For 6 films that contain iron, the mean nearest-neighbour distance and surface energy were calculated with PET-OMat-S, using UPET 0.3.1. The results are given in the following table.

```
crystal         crystal structure   film  mean nearest-neighbour distance (Å)  surface energy (J/m²)
Fe3CoNiPd(010)               Amm2  5.5 Å                                 2.47                  2.167
AlFe2Si(110)              Heusler  5.9 Å                                 2.41                  1.992
Fe3Ni(010)                   Cmmm  7.8 Å                                 2.44                  2.349
Fe2Ru(100)                   Fmmm  5.7 Å                                 2.36                  2.516
FeCoN(100)                 Pmn2_1  5.6 Å                                 1.82                  1.624
MnFeNiPd(110)                Pmm2  6.4 Å                                 2.51                  1.655
```

The values in the table gave no indication that the mean nearest-neighbour distance depended on the surface energy in a systematic way. A similar surface energy did not imply a similar mean nearest-neighbour distance: FeCoN(100) and MnFeNiPd(110), with 1.624 J/m² and 1.655 J/m², had a mean nearest-neighbour distance of 1.82 Å and 2.51 Å respectively. Of the crystals in the table, MnFeNiPd(110) had the largest mean nearest-neighbour distance, at 2.51 Å, and FeCoN(100) the smallest, at 1.82 Å.